The table that follows gives calculated values of minimum direct gap, density, volume per atom and electronic permittivity for 13 crystals that contain scandium. All calculations were run in VASP with PBEsol.

| crystal | structure | minimum direct gap (eV) | density (g/cm³) | volume per atom (Å³) | electronic relative permittivity |
|---|---|---|---|---|---|
| ScHf2TaO8 | I-4 | 4.0 | 9.2 | 10.740 | 5.4 |
| ScNbPb2O6 | Pmm2 | 2.3 | 7.9 | 13.649 | 6.6 |
| ScGaIn2N4 | P-42m | 1.3 | 5.9 | 14.060 | 7.1 |
| Y2ScGaN4 | R3m | 1.3 | 5.9 | 12.272 | 10.7 |
| LaScO3 | R-3c | 4.0 | 5.9 | 13.075 | 5.1 |
| Sc2AlGa3N6 | P2/m | 1.4 | 5.7 | 9.903 | 8.9 |
| Sc2AlInN4 | I-4m2 | 1.5 | 5.4 | 10.963 | 8.6 |
| ScAl3N4 | Pm-3m | 1.9 | 4.1 | 9.180 | 6.6 |
| ScAs | zinc blende | 1.5 | 3.6 | 27.645 | 8.8 |
| ScAlO3 | C2/m | 4.4 | 3.6 | 11.217 | 3.8 |
| Sc2AlN3 | Imm2 | 2.5 | 3.4 | 12.925 | 6.3 |
| Sc2AlGaS6 | R3 | 1.8 | 3.3 | 19.168 | 9.1 |
| ScCl3 | P6_3/m | 3.1 | 2.3 | 27.235 | 3.3 |

Broadly speaking, minimum direct gap and electronic permittivity move in opposite directions: the crystals whose minimum direct gap is larger mostly show a lower electronic permittivity. The tendency is not without exceptions. Thus Sc2AlGaS6 has a larger minimum direct gap than ScGaIn2N4 (1.8 eV against 1.3 eV), yet its electronic permittivity is higher: 9.1 compared with 7.1. Taken together, the 4 crystals that contain gallium reach a mean electronic permittivity of 8.9. For the remaining crystals the mean is 6.1. Within this set, Y2ScGaN4 shows the highest electronic permittivity and ScCl3 the lowest. Whether every crystal listed here can actually be made is not something such calculations reveal, and some are known only on paper.